## Calculated elastic constant C11, lattice parameter a and elastic constant C44 of crystals of space group F-43m that contain tin

I ran PBE calculations in SIESTA 5.4.2 for 6 crystals of space group F-43m that contain tin. The table gives the resulting elastic constant C11, lattice parameter a and elastic constant C44 for each of them.

| crystal | C11 (GPa) | a (Å) | C44 (GPa) |
|---|---|---|---|
| SnSiO4 | 108.1 | 8.24 | 26.68 |
| LiMgAuSn | 71.9 | 6.72 | 42.93 |
| Cu2PdSn | 122.0 | 6.28 | 54.06 |
| LiMgPdSn | 97.8 | 6.54 | 63.59 |
| LiMgPtSn | 114.9 | 6.52 | 70.02 |
| NiCu2Sn | 138.1 | 6.09 | 73.10 |

The lattice parameter a ranges from 6.09 Å for NiCu2Sn up to 8.24 Å for SnSiO4. I see a tendency for lattice parameter a and elastic constant C44 to move in opposite directions, with some exceptions. There are exceptions, such as LiMgPdSn and Cu2PdSn: LiMgPdSn has the larger lattice parameter a (6.54 Å against 6.28 Å), yet its elastic constant C44 is higher (63.59 GPa against 54.06 GPa).